Here we give the band gaps of 6 crystals of space group P3m1. The values come from AK13 calculations in VASP. The structures used here come from an earlier relaxation with HSE06. The mean atomic mass comes from the formula alone, not from the calculations.

```
crystal,mean atomic mass (u),band gap (eV)
AlInAs2,73,1.65
AlInP2,51,2.55
GaAlN2,31,3.86
InAlN2,42,1.80
InAlSb2,96,1.15
SiC,20,2.76
```

Of all crystals here, GaAlN2 has the largest band gap. Its value is 3.86 eV. The smallest band gap belongs to InAlSb2, with 1.15 eV. The mean atomic mass and the band gap tend to move in opposite ways. A higher mean atomic mass usually comes with a smaller band gap. Compare AlInP2 and InAlN2: mean atomic mass 51 u and 42 u, band gap 2.55 eV and 1.80 eV. Here the crystal with the higher mean atomic mass has the larger band gap, against the trend.